Computed density and lattice parameter a for crystals of space group R3 that contain oxygen

For 16 crystals of space group R3 that contain oxygen, the density and lattice parameter a were calculated with SevenNet-l3i5+D3(BJ). The calculations were performed with SevenNet, and the results are collected in the table.

| crystal | density (g/cm³) | a (Å) |
|---|---|---|
| Y3AlO6 | 5.1 | 5.5597 |
| LiTaNbAgO6 | 6.5 | 5.3518 |
| KLiTa2O6 | 6.8 | 5.5425 |
| AlIn3O6 | 6.6 | 5.3625 |
| LaScFeBiO6 | 7.0 | 5.6898 |
| Li4Ta3NbO12 | 6.7 | 5.1590 |
| ScIn3O6 | 6.3 | 5.4953 |
| La3ScO6 | 5.9 | 5.9930 |
| LiNbSbHO6 | 5.4 | 4.8832 |
| NaLiNbSbO6 | 5.0 | 5.3483 |
| Al2GaInO6 | 5.7 | 5.0411 |
| Li4TaNb3O12 | 5.3 | 5.1606 |
| LaY2ScO6 | 5.3 | 5.8070 |
| ScAl3O6 | 4.0 | 4.9236 |
| LaYScAlO6 | 5.3 | 5.6291 |
| MgZn5O6 | 5.1 | 5.6578 |

With 7.0 g/cm³, LaScFeBiO6 has the highest density of all crystals in the table, whereas the density of ScAl3O6 is lowest, at 4.0 g/cm³. For the crystals in the table, the lattice parameter a gives no clear indication of the density. The lattice parameter a of LiTaNbAgO6 is 5.3518 Å, close to the 5.3483 Å of NaLiNbSbO6, whereas the density is 6.5 g/cm³ for LiTaNbAgO6 and 5.0 g/cm³ for NaLiNbSbO6.